The table lists 14 crystals that contain sulfur together with their volume per atom, density and band gap, calculated with r2SCAN in the unnamed code. The mean atomic mass given in the table is not a result of the calculations but follows directly from the chemical formula.

```
crystal	structure	volume per atom (Å³)	density (g/cm³)	mean atomic mass (u)	band gap (eV)
Zn2Pb2TeSe2S	P3m1	30.4	5.89	107.85	0.95
InPSe2S2	C2	27.0	3.77	61.31	2.23
SnSeS	Imma	25.4	5.00	76.58	0.74
MgCdHg3S5	Imm2	25.2	5.93	89.88	0.74
Zn2Cd4TeS5	C2	24.7	4.86	72.36	1.45
ZnHgSeS	R3m	24.3	6.44	94.25	0.61
Zn4TeSe2S	Amm2	23.3	5.15	72.39	1.12
MgZn3SeS3	P3m1	21.1	3.89	49.45	2.24
LuTaS2	P-6m2	20.9	8.34	105.01	0.00
VTl2CS	P-6m2	20.4	8.19	100.75	0.00
VAgS3	R3c	18.9	4.47	51.00	0.17
Cd4S3O	Pm-3m	18.6	6.27	70.23	0.19
Lu2NiSiS6	P4/mmm	18.2	5.74	62.91	0.00
Be4CdSe2S3	R3m	17.5	3.82	40.26	2.58
```

The mean band gap is 1.50 eV over the 7 crystals that contain selenium and 0.36 eV over the remaining ones. The density and the band gap tend to move in opposite directions across the table. Of Zn2Pb2TeSe2S and VAgS3, it is Zn2Pb2TeSe2S that has the higher density (5.89 g/cm³, against 4.47 g/cm³ for VAgS3). Its band gap, however, is larger: 0.95 eV against 0.17 eV.